This table contains the density, formation energy and volume per atom of 10 crystals of space group P4/mmm that contain nitrogen. All values were obtained from calculations with PET-OMat-S in UPET.

```
crystal    density (g/cm³)  formation energy (eV/atom)  volume per atom (Å³)
Mg6Zn2GaN              2.9                      0.0533                 20.76
Li2PbPN                5.7                     -0.0143                 15.63
Mg6Zn2CN               3.1                     -0.0966                 16.39
Mg2Mn6CN               5.7                     -0.1335                 11.68
CrMoN2                 7.7                     -0.2643                  9.47
Mn6PtOsN2             10.7                     -0.2825                 11.53
V2GaNiN                6.9                     -0.5215                 11.74
Ti2SnBrN3              5.9                     -0.6457                 13.44
ZrNbN2                 7.6                     -1.3617                 11.57
ScZrN2                 5.8                     -1.9425                 11.80
```

The volume per atom ranges from 9.47 Å³ for CrMoN2 to 20.76 Å³ for Mg6Zn2GaN. As a general tendency, rather than a rule, the crystals with a larger volume per atom are those with a lower density. Compared with Mg2Mn6CN, Ti2SnBrN3 has the larger volume per atom (13.44 Å³ against 11.68 Å³) and nevertheless the higher density (5.9 g/cm³ against 5.7 g/cm³), contrary to the tendency. Although Ti2SnBrN3 has the larger volume per atom, it is the denser of the two. This is because its atoms are heavier on average, with a mean atomic mass of 48 u against 40 u for Mg2Mn6CN. Since density is the mean atomic mass divided by the volume per atom, the heavier atoms more than compensate for the additional volume. Although the volume per atom of Mn6PtOsN2 (11.53 Å³) is close to that of V2GaNiN (11.74 Å³), the two differ markedly in density, with 10.7 g/cm³ and 6.9 g/cm³. Separating the 3 crystals that contain magnesium from the remainder gives mean values of the volume per atom of 16.28 Å³ and 12.17 Å³, respectively.